## Computed electron affinity, surface energy, band gap and ionisation energy for films with (100) faces

The table below has 13 films with (100) faces in it. The columns are electron affinity, surface energy, band gap and ionisation energy. None of it is measured. It all comes from PBEsol runs in VASP.

| crystal | crystal structure | film | electron affinity (eV) | surface energy (J/m²) | band gap (eV) | ionisation energy (eV) |
|---|---|---|---|---|---|---|
| Cs3I2Br(100) | Cmmm | 6.3 Å | 1.460 | 0.12 | 3.428 | 4.89 |
| Cs5Sr2Sb3(100) | I4/mmm | 11.7 Å | 1.930 | 0.27 | 0.192 | 2.12 |
| BaH2(100) | Pnma | 6.6 Å | 2.061 | 0.44 | 2.461 | 4.52 |
| RbAuS(100) | Cmcm | 6.6 Å | 2.437 | 0.18 | 1.987 | 4.42 |
| MgSiO3(100) | C2/m | 6.2 Å | 2.867 | 0.23 | 4.891 | 7.76 |
| Bi2SeO2(100) | I4/mmm | 7.7 Å | 3.480 | 0.58 | 1.417 | 4.90 |
| LiInO2(100) | I4_1/amd | 10.8 Å | 3.655 | 0.79 | 1.877 | 5.53 |
| AlB2N3(100) | I-4m2 | 5.4 Å | 3.710 | 0.95 | 1.906 | 5.62 |
| SiO2(100) | rutile | 18.9 Å | 3.880 | 1.33 | 4.649 | 8.53 |
| LiGaS2(100) | Pmn2_1 | 5.7 Å | 3.928 | 0.43 | 2.212 | 6.14 |
| Hg5TeSe2S2(100) | Imm2 | 6.5 Å | 4.637 | 0.23 | 0.478 | 5.11 |
| Al4GaP5(100) | I-4 | 13.0 Å | 4.766 | 1.55 | 0.788 | 5.55 |
| TaPO5(100) | P4/nmm | 12.9 Å | 5.163 | 1.34 | 2.662 | 7.83 |

Now compare the ionisation energy with the electron affinity. A higher ionisation energy mostly comes with a larger electron affinity. The trend isn't perfect. Compare MgSiO3(100) with Hg5TeSe2S2(100). Ionisation energy: 7.76 eV and 5.11 eV. Electron affinity: 2.867 eV and 4.637 eV. So MgSiO3(100) has the higher ionisation energy, but its electron affinity is smaller.